Table of electron affinity, mean nearest-neighbour distance and minimum direct gap, films with (100) faces

Calculated values of electron affinity, mean nearest-neighbour distance and minimum direct gap for 8 films with (100) faces follow. Method: HSE06. Program: unnamed code.

```
crystal,crystal structure,film,electron affinity (eV),mean nearest-neighbour distance (Å),minimum direct gap (eV)
Sr2TiO4(100),I4/mmm,7.7 Å,1.1,2.07,4.100
GeSn4Te5(100),I4,9.8 Å,3.5,2.88,1.130
Ag3PSe4(100),Pmn2_1,11.8 Å,3.8,2.36,2.116
Sn2Te5(100),C2/m,11.7 Å,3.6,2.84,1.350
SrAlGaSe4(100),P4/nbm,11.5 Å,3.6,2.52,3.182
Sr3SiO(100),Pnma,3.5 Å,2.2,2.57,0.443
Sr2MgSb2(100),Cmc2_1,9.5 Å,2.9,2.98,1.068
Mg2ZnCdSe4(100),I-42m,8.9 Å,5.3,2.44,1.216
```

In most cases, the minimum direct gap is smaller where the mean nearest-neighbour distance is larger. GeSn4Te5(100) runs against this: its mean nearest-neighbour distance is larger than that of Sr3SiO(100) (2.88 Å against 2.57 Å), yet its minimum direct gap is larger (1.130 eV against 0.443 eV). Sr3SiO(100) sits at the bottom in minimum direct gap with 0.443 eV. Sr2TiO4(100) sits at the top with 4.100 eV.